In this section I turn to 6 sheets that contain sulfur. Their ionisation energy and minimum direct gap, as listed below, come from calculations with optB86b-vdW that I carried out in VASP.

| crystal | form | ionisation energy (eV) | minimum direct gap (eV) |
|---|---|---|---|
| SnS | single layer | 4.67 | 1.4 |
| HfS2 | 2 layers | 6.46 | 2.0 |
| MoS2 | single layer | 6.09 | 1.8 |
| WMoS4 | single layer | 5.98 | 1.8 |
| WS2 | single layer | 5.86 | 1.9 |
| SnS2 | 2 layers | 6.86 | 1.6 |

Between minimum direct gap and ionisation energy the table shows no evident connection. No crystal in the table exceeds SnS2 in ionisation energy (6.86 eV), and none falls below SnS (4.67 eV).